For 6 crystals of the CdI2 type that contain oxygen I calculated the lattice parameter c, mean nearest-neighbour distance and density with LDA, using Quantum ESPRESSO 7.5, and collected the results below.

```
crystal   c (Å)  mean nearest-neighbour distance (Å)  density (g/cm³)
PtO2     3.9426                               2.0131            11.42
Sn2O     6.3265                               2.4565             7.62
HfO2     4.5252                               2.0779             8.71
Ge2O     5.7459                               2.2707             6.49
Ti2O     4.6711                               2.0864             5.34
Ag2O     4.9414                               2.2671             9.79
```

Sn2O has the largest mean nearest-neighbour distance in the table at 2.4565 Å, and PtO2 the smallest at 2.0131 Å. Every crystal holds the same place whether the table is sorted by lattice parameter c or by mean nearest-neighbour distance.